Crystals that contain scandium compared by mean nearest-neighbour distance, formation energy and band gap

The table lists the mean nearest-neighbour distance, formation energy and band gap of 12 crystals that contain scandium, which we calculate with PBE in CP2K 2026.2.

```
crystal                    mean nearest-neighbour distance (Å)  formation energy (eV/atom)  band gap (eV)
LaSc2S3 (Immm)                                          2.6365                       -1.95           0.00
ScGaO3 (cubic perovskite)                               2.2054                       -1.50           0.00
ScTaC2 (R-3m)                                           2.2433                       -0.78           0.00
Sc4AlN5 (C2/m)                                          2.1879                       -1.79           0.23
ScAlGa4N6 (Cm)                                          1.9612                       -0.82           2.14
LaScGe (I4/mmm)                                         3.0368                       -0.71           0.00
La2ScAl3O9 (Cmmm)                                       2.0167                       -3.09           2.13
RbK2ScCl6 (Fm-3m)                                       2.8416                       -2.09           4.06
Sc2BC2 (I4/mmm)                                         1.7805                       -0.64           0.00
ScSbSe3 (Immm)                                          2.7519                       -0.69           0.00
RbCaScN2 (P-4m2)                                        2.4879                       -0.60           1.17
K3ScI6 (Fm-3m)                                          3.2368                       -1.51           2.29
```

Of all crystals listed, K3ScI6 shows the largest mean nearest-neighbour distance, at 3.2368 Å, while Sc2BC2 shows the smallest, at 1.7805 Å. The band gap and the mean nearest-neighbour distance show no clear relation in this table. PBE usually underestimates band gaps relative to measurement.